This brief covers 12 crystals that contain tantalum. The mean nearest-neighbour distance and formation energy in the table come from my r2SCAN calculations in VASP 6.6.1. The mean atomic mass needs no calculation. It is fixed by the formula.

```
crystal         structure  mean nearest-neighbour distance (Å)  formation energy (eV/atom)  mean atomic mass (u)
La3Y3Ta2O14            Pm                               2.1075                       −3.75                 57.70
ScTaO4               P2/c                               1.9574                       −3.51                 48.32
Ba2TaAsO6          P4/mmm                               2.1774                       −2.71                 62.65
TaBrO2             P4/mmm                               2.1070                       −2.35                 73.21
Ta2Nb3N5             Immm                               2.1734                       −1.13                 71.07
Hf4TaNb2C7             Cm                               2.2582                       −1.01                 83.20
Hf2Ta3C5             C2/m                               2.2458                       −0.94                 95.99
ZrTa3Si4           Cmc2_1                               2.5125                       −0.54                 93.30
TiTaSiGe             Pmm2                               2.6070                       −0.33                 82.38
ZrHfTaSi               Pm                               2.6852                       −0.26                119.69
TaFeSb       half-Heusler                               2.5619                       −0.19                119.52
Ta3GeSn2             P3m1                               2.7015                        0.44                142.15
```

I find the largest mean nearest-neighbour distance for Ta3GeSn2 (2.7015 Å) and the smallest for ScTaO4 (1.9574 Å). Crystals with a higher formation energy mostly have a larger mean nearest-neighbour distance as well, though not in every case. ScTaO4 and La3Y3Ta2O14 do not fit the tendency. With −3.51 eV/atom against −3.75 eV/atom, ScTaO4 has the higher formation energy, while its mean nearest-neighbour distance of 1.9574 Å is smaller than the 2.1075 Å of La3Y3Ta2O14.

I cannot tell from these calculations whether all the crystals listed can be made. Some of them exist only on paper.